Using LAMMPS at the EAM level, I obtained the mean nearest-neighbour distance, Young's modulus and elastic constant C11 of 8 crystals of two elements, as listed below.

| crystal | structure | mean nearest-neighbour distance (Å) | Young's modulus (GPa) | C11 (GPa) |
|---|---|---|---|---|
| Ta3Ni4 | R-3 | 2.4817 | 191.22 | 290 |
| Co3Cu | P-6m2 | 2.5043 | 169.98 | 251 |
| NiCu3 | Cu3Au type | 2.5416 | 158.91 | 177 |
| Ni7Au | Fm-3m | 2.5434 | 183.19 | 222 |
| Co3Pd2 | P-3m1 | 2.5464 | 160.82 | 271 |
| FeCu3 | Cu3Au type | 2.5646 | 110.00 | 152 |
| CoW15 | Pm-3m | 2.7191 | 378.46 | 474 |
| AgAu3 | Cu3Au type | 2.8749 | 90.43 | 179 |

In most cases, the crystal with the higher elastic constant C11 also has the higher Young's modulus. The tendency does not hold for Co3Pd2 and Ni7Au: although the elastic constant C11 of Co3Pd2 (271 GPa) is higher than that of Ni7Au (222 GPa), the Young's modulus of Co3Pd2 (160.82 GPa) is lower than that of Ni7Au (183.19 GPa). I find the highest Young's modulus for CoW15 (378.46 GPa) and the lowest for AgAu3 (90.43 GPa).